Films with (010) faces: mean nearest-neighbour distance and surface energy

For 10 films with (010) faces we have calculated the mean nearest-neighbour distance and surface energy with MACE-MPA-0, using MACE, and the results are collected in the following table.

```
crystal,crystal structure,film,mean nearest-neighbour distance (Å),surface energy (J/m²)
BiSeCl(010),Pnma,8.3 Å,2.68,0.3
Sc2TeS2(010),Immm,12.6 Å,2.60,0.3
Si4C(010),C2/m,3.5 Å,1.94,0.6
Ti2SiGe(010),Cmmm,6.5 Å,2.60,1.0
ZnGeN2(010),P2_1/c,6.4 Å,1.86,1.3
Al2O3(010),Pbcn,9.6 Å,1.85,1.9
TiSi2(010),Fddd,10.3 Å,2.53,2.0
GaAl3N4(010),Cm,4.7 Å,1.84,2.1
FeCo(010),P2_1/m,16.0 Å,2.41,2.4
WMo4(010),Fmmm,8.9 Å,2.68,2.9
```

In this table, the mean nearest-neighbour distance and the surface energy show no clear relation to each other.